Minimum direct gaps for a set of crystals that contain lithium

This table holds calculated values of the minimum direct gaps for 13 crystals that contain lithium, obtained with PBEsol+D3(BJ) in GPAW. We use crystal structures that were relaxed beforehand with PBEsol. Unlike the other values, the mean atomic mass follows from the formula and requires no calculation.

```
crystal            minimum direct gap (eV)  mean atomic mass (u)
LiSiBO4 (I-4)                        7.008                  15.7
Li5BrCl4 (Immm)                      5.483                  25.6
LiGeBO4 (I-4)                        5.031                  22.1
LiAlO2 (P4_12_12)                    4.643                  16.5
Li2HIO (Pnma)                        4.386                  31.6
LiC (Immm)                           3.450                   9.5
LiGaO2 (P4_12_12)                    3.340                  27.2
LiMgN (P4_2/mmc)                     2.073                  15.1
NaLiS2 (P6_3/mmc)                    1.359                  23.5
Li2PbO3 (Cmc2_1)                     1.130                  44.8
NaLiIn4Ag2S8 (C2)                    1.093                  60.1
NaLiCu2Se2 (Immm)                    0.804                  52.5
LiGaHg2Te4 (I-4)                     0.548                 123.5
```

The minimum direct gap ranges from 0.548 eV for LiGaHg2Te4 to 7.008 eV for LiSiBO4. Crystals with a higher mean atomic mass tend to have a smaller minimum direct gap, though the relation is not strict.

Li5BrCl4 and LiMgN go against this tendency: Li5BrCl4 has the higher mean atomic mass (25.6 u against 15.1 u), yet its minimum direct gap is larger (5.483 eV against 2.073 eV). For the crystals that contain sodium, 3 in number, the mean minimum direct gap is 1.085 eV, while the remaining crystals average 3.709 eV.